Worked example: minimum direct gaps for crystals that contain tantalum

The minimum direct gaps of 9 crystals that contain tantalum are given below. These values come from calculations with PBE0@PBE in GPAW. The crystal structures were relaxed beforehand with PBE. The mean atomic masses require no calculation. They are taken from the formulas.

| crystal | structure | minimum direct gap (eV) | mean atomic mass (u) |
|---|---|---|---|
| YTaGe2O8 | I-4m2 | 6.2 | 45.3 |
| TaSbO5 | I4mm | 4.4 | 54.7 |
| TaAlO4 | Cmmm | 4.5 | 45.3 |
| TaNbN2 | C2 | 2.0 | 75.5 |
| Na2TaNbO6 | P4mm | 5.1 | 41.6 |
| YTaNbAlO8 | P2 | 6.2 | 43.1 |
| TaAu3Se3S | R3m | 2.3 | 130.1 |
| TaNbO5 | Cmmm | 3.8 | 50.6 |
| Sr3LiTaO6 | R-3c | 6.3 | 49.7 |

Compare any two crystals in the table. In most cases, the one with the larger minimum direct gap has the lower mean atomic mass. Sr3LiTaO6 and Na2TaNbO6 run against this tendency. Although Sr3LiTaO6 has the larger minimum direct gap (6.3 eV, compared with 5.1 eV for Na2TaNbO6), its mean atomic mass of 49.7 u is higher than the 41.6 u of Na2TaNbO6.

Calculations of this kind do not tell us whether all of these crystals can be made. Some of them exist only on paper.